I ran SevenNet-l3i5 calculations in SevenNet for 19 crystals of space group Cm, and the table gives the Debye temperature, formation energy, Young's modulus and mean nearest-neighbour distance that came out of them.

```json
[
  {"crystal": "ScAlO3", "elastic Debye temperature (K)": 648.05, "formation energy (eV/atom)": -3.137, "Young's modulus (GPa)": 174.50, "mean nearest-neighbour distance (Å)": 1.8727},
  {"crystal": "Al2Ga2GeO8", "elastic Debye temperature (K)": 622.08, "formation energy (eV/atom)": -2.245, "Young's modulus (GPa)": 205.55, "mean nearest-neighbour distance (Å)": 1.8442},
  {"crystal": "Mg2Ti3SnO10", "elastic Debye temperature (K)": 571.47, "formation energy (eV/atom)": -2.701, "Young's modulus (GPa)": 164.67, "mean nearest-neighbour distance (Å)": 1.9321},
  {"crystal": "ScAl2GaO6", "elastic Debye temperature (K)": 487.25, "formation energy (eV/atom)": -2.759, "Young's modulus (GPa)": 116.67, "mean nearest-neighbour distance (Å)": 1.8922},
  {"crystal": "Al2CoNi", "elastic Debye temperature (K)": 479.05, "formation energy (eV/atom)": -0.603, "Young's modulus (GPa)": 170.41, "mean nearest-neighbour distance (Å)": 2.4463},
  {"crystal": "MgZnO2", "elastic Debye temperature (K)": 461.51, "formation energy (eV/atom)": -2.037, "Young's modulus (GPa)": 111.92, "mean nearest-neighbour distance (Å)": 1.9926},
  {"crystal": "WMoSi2Ge2", "elastic Debye temperature (K)": 413.52, "formation energy (eV/atom)": -0.224, "Young's modulus (GPa)": 221.22, "mean nearest-neighbour distance (Å)": 2.6620},
  {"crystal": "In5BN6", "elastic Debye temperature (K)": 407.12, "formation energy (eV/atom)": 0.042, "Young's modulus (GPa)": 150.95, "mean nearest-neighbour distance (Å)": 1.9187},
  {"crystal": "TaNbAsP", "elastic Debye temperature (K)": 397.37, "formation energy (eV/atom)": -0.793, "Young's modulus (GPa)": 230.20, "mean nearest-neighbour distance (Å)": 2.5749},
  {"crystal": "Hf7TiC5", "elastic Debye temperature (K)": 362.24, "formation energy (eV/atom)": -0.806, "Young's modulus (GPa)": 214.88, "mean nearest-neighbour distance (Å)": 2.2196},
  {"crystal": "Hf6Co3NiSi6", "elastic Debye temperature (K)": 351.13, "formation energy (eV/atom)": -0.876, "Young's modulus (GPa)": 181.70, "mean nearest-neighbour distance (Å)": 2.4510},
  {"crystal": "Hf6CoNi3Si6", "elastic Debye temperature (K)": 343.29, "formation energy (eV/atom)": -0.888, "Young's modulus (GPa)": 173.98, "mean nearest-neighbour distance (Å)": 2.4535},
  {"crystal": "Si4Ge5Sn", "elastic Debye temperature (K)": 323.30, "formation energy (eV/atom)": 0.035, "Young's modulus (GPa)": 84.92, "mean nearest-neighbour distance (Å)": 2.4426},
  {"crystal": "Al3Ga3As5P", "elastic Debye temperature (K)": 321.33, "formation energy (eV/atom)": -0.442, "Young's modulus (GPa)": 81.62, "mean nearest-neighbour distance (Å)": 2.4477},
  {"crystal": "Al3Co2Ag2", "elastic Debye temperature (K)": 272.17, "formation energy (eV/atom)": -0.184, "Young's modulus (GPa)": 72.13, "mean nearest-neighbour distance (Å)": 2.4627},
  {"crystal": "Mg4TeSeS2", "elastic Debye temperature (K)": 270.78, "formation energy (eV/atom)": -1.211, "Young's modulus (GPa)": 44.81, "mean nearest-neighbour distance (Å)": 2.5336},
  {"crystal": "Na4SiGeS6", "elastic Debye temperature (K)": 246.36, "formation energy (eV/atom)": -0.927, "Young's modulus (GPa)": 26.30, "mean nearest-neighbour distance (Å)": 2.3777},
  {"crystal": "BaPbSO5", "elastic Debye temperature (K)": 196.47, "formation energy (eV/atom)": -1.902, "Young's modulus (GPa)": 33.44, "mean nearest-neighbour distance (Å)": 1.8165},
  {"crystal": "Cd4TeSeS2", "elastic Debye temperature (K)": 178.26, "formation energy (eV/atom)": -0.572, "Young's modulus (GPa)": 37.33, "mean nearest-neighbour distance (Å)": 2.6280}
]
```

Of all the crystals here, ScAlO3 has the highest Debye temperature (648.05 K), while Cd4TeSeS2 has the lowest (178.26 K). On the whole, the Young's modulus is higher where the Debye temperature is higher, though not in every case.

Mg2Ti3SnO10 and TaNbAsP go against this: with 571.47 K against 397.37 K, Mg2Ti3SnO10 has the higher Debye temperature, while its Young's modulus (164.67 GPa) is lower than that of TaNbAsP (230.20 GPa). The 4 crystals that contain sulfur have a mean Debye temperature of 222.97 K, the others one of 430.73 K.